## Electronic permittivity and band gap of crystals of space group Pm that contain nitrogen

Values of electronic permittivity and band gap for 11 crystals of space group Pm that contain nitrogen follow. They were calculated with r2SCAN in the unnamed code. The crystal structures had been relaxed with PBE before these calculations. Unlike the other columns, the mean atomic mass is taken from the formula.

| crystal | mean atomic mass (u) | electronic relative permittivity | band gap (eV) |
|---|---|---|---|
| Hf5GeN8 | 76.94 | 6.052 | 1.587 |
| Ge5SnN8 | 42.42 | 5.193 | 1.720 |
| ScGa2InN4 | 44.41 | 6.175 | 1.804 |
| HfGe5N8 | 46.69 | 5.241 | 1.948 |
| ScAlGaInN4 | 39.06 | 5.765 | 2.305 |
| ScAl2InN4 | 33.72 | 5.452 | 2.537 |
| SiGe5N8 | 35.95 | 4.747 | 2.706 |
| ZrSi4GeN8 | 27.73 | 4.784 | 3.137 |
| ZnAl6SiN8 | 22.96 | 4.417 | 3.920 |
| Si2GeN4 | 26.40 | 4.289 | 4.009 |
| Si5GeN8 | 23.22 | 4.163 | 4.447 |

Si5GeN8 has the largest band gap (4.447 eV), Hf5GeN8 the smallest band gap (1.587 eV). Where the mean atomic mass is higher, the band gap is mostly smaller. The trend does not hold for HfGe5N8 and Ge5SnN8. HfGe5N8 has the higher mean atomic mass, 46.69 u against 42.42 u, but its band gap is larger, 1.948 eV against 1.720 eV.